This table reports calculated gap between filled and empty levels and defect formation energy for 13 point defects in crystals that contain tungsten. The calculations used PBE+D3(BJ) in GPAW 26.7.0.

```
crystal     crystal structure                                                                 defect  gap between filled and empty levels (eV)  defect formation energy (eV)
W3MoTe4Se4                 Cm                    W vacancy (next to 5 Se and 1 Te), cell of 23 atoms                                      0.00                           4.1
WMo3Se8                  Pmm2                             Se vacancy (site 3 of 4), cell of 23 atoms                                      0.22                           3.2
WMo3Se3S5                P3m1                       S-on-Se antisite (site 2 of 3), cell of 36 atoms                                      0.61                          -0.5
WMo3Se2S6               P-6m2                       W-on-Mo antisite (site 1 of 2), cell of 36 atoms                                      0.77                           0.1
W2Mo2Se7S                P3m1                      Se-on-Mo antisite (site 2 of 2), cell of 36 atoms                                      0.00                           5.0
W4TeSe7                  P3m1                              W vacancy (site 2 of 4), cell of 35 atoms                                      0.00                           5.0
WMo2Se3S3                  Cm                    Mo vacancy (next to 2 S and 4 Se), cell of 26 atoms                                      0.00                           6.0
WSeS                    P-3m1  S vacancy, +1.5% biaxial strain in the (0001) plane, cell of 23 atoms                                      0.35                           3.9
W2SeS3                  P-3m1                                           Se vacancy, cell of 35 atoms                                      0.29                           2.7
W3MoSe6S2                P3m1                       S-on-Se antisite (site 3 of 6), cell of 36 atoms                                      0.54                          -0.6
W3MoSeS7                 P3m1                              W vacancy (site 3 of 3), cell of 47 atoms                                      0.00                           6.4
WMoS4                   P-6m2                                       F interstitial, cell of 25 atoms                                      0.00                          -0.1
WMo3Se4S4                P3m1                              S vacancy (site 1 of 4), cell of 35 atoms                                      0.48                           3.6
```

Across the table, gap between filled and empty levels and defect formation energy tend to run in opposite directions: crystals with a larger gap between filled and empty levels mostly have a lower defect formation energy. The S vacancy in WSeS and the F interstitial in WMoS4 run counter to this trend. The gap between filled and empty levels is 0.35 eV for the S vacancy in WSeS and 0.00 eV for the F interstitial in WMoS4, whereas the defect formation energy is 3.9 eV and -0.1 eV, so that the defect formation energy of the S vacancy in WSeS is higher despite its larger gap between filled and empty levels. The defect formation energy of the W vacancy in W3MoSeS7, 6.4 eV, is the highest defect formation energy in the set. At the other end lies the S-on-Se antisite in W3MoSe6S2, with -0.6 eV.

The energies given are for neutral defects, where atoms are exchanged with the pure elements.